For this report, 10 crystals of space group C2/m were studied. Their minimum direct gaps, as calculated with r2SCAN in VASP, are shown in the table. The crystal structures used here had been relaxed beforehand with a different method, PBE+D3(BJ). Unlike the other columns, the mean atomic mass was not calculated in the runs but simply worked out from the formula.

\begin{tabular}{lrr}
\hline
crystal & minimum direct gap (eV) & mean atomic mass (u) \\
\hline
ZrHfSe4 & 0.432 & 98 \\
ZrHf2S6 & 1.292 & 71 \\
Sb2S3 & 1.134 & 68 \\
TiSn2S6 & 0.726 & 53 \\
WMoTeSe3 & 1.147 & 107 \\
BiI3 & 2.627 & 147 \\
Ti2Sn3S10 & 0.941 & 51 \\
GaCuBr4 & 0.624 & 75 \\
Mo2SeS3 & 1.540 & 61 \\
ZnCdCl4 & 4.532 & 53 \\
\hline
\end{tabular}

Comparing the minimum direct gap with the mean atomic mass does not show a clear pattern in this table. Looking at the minimum direct gap, the two ends of the range are ZnCdCl4 with 4.532 eV and ZrHfSe4 with 0.432 eV.